The following table holds the maximum zone-centre phonon frequency without LO shift and volume per atom of 9 crystals that contain tin. The values come from calculations in tblite 0.8.0 with GFN1-xTB.

| crystal | structure | max. phonon at Γ, no LO shift (cm⁻¹) | volume per atom (Å³) |
|---|---|---|---|
| Si3Sn4Pb | Pmm2 | 401.23 | 29.628 |
| Si5Sn2Pb | Pm | 478.00 | 26.492 |
| Ge7Sn8C | F-43m | 449.19 | 25.948 |
| SiGe2Sn | I-42d | 355.30 | 25.194 |
| Si5Ge5Sn2 | Cm | 428.63 | 24.341 |
| Si5GeSn2 | Cm | 458.38 | 24.300 |
| Si7Sn | R3 | 462.12 | 20.540 |
| Ge12SnC3 | Pm | 510.94 | 20.104 |
| Si4SnC5 | P3m1 | 863.91 | 11.645 |

Of all entries, Si4SnC5 has the highest maximum zone-centre phonon frequency without LO shift (863.91 cm⁻¹) and SiGe2Sn the lowest maximum zone-centre phonon frequency without LO shift (355.30 cm⁻¹). In most cases, a higher maximum zone-centre phonon frequency without LO shift goes with a smaller volume per atom. Si5Sn2Pb and Si5Ge5Sn2 depart from this tendency. The maximum zone-centre phonon frequency without LO shift of Si5Sn2Pb is higher (478.00 cm⁻¹ against 428.63 cm⁻¹), but its volume per atom is larger (26.492 Å³ against 24.341 Å³). Splitting the table gives 3 crystals that contain carbon, with a mean maximum zone-centre phonon frequency without LO shift of 608.01 cm⁻¹. The other crystals average 430.61 cm⁻¹.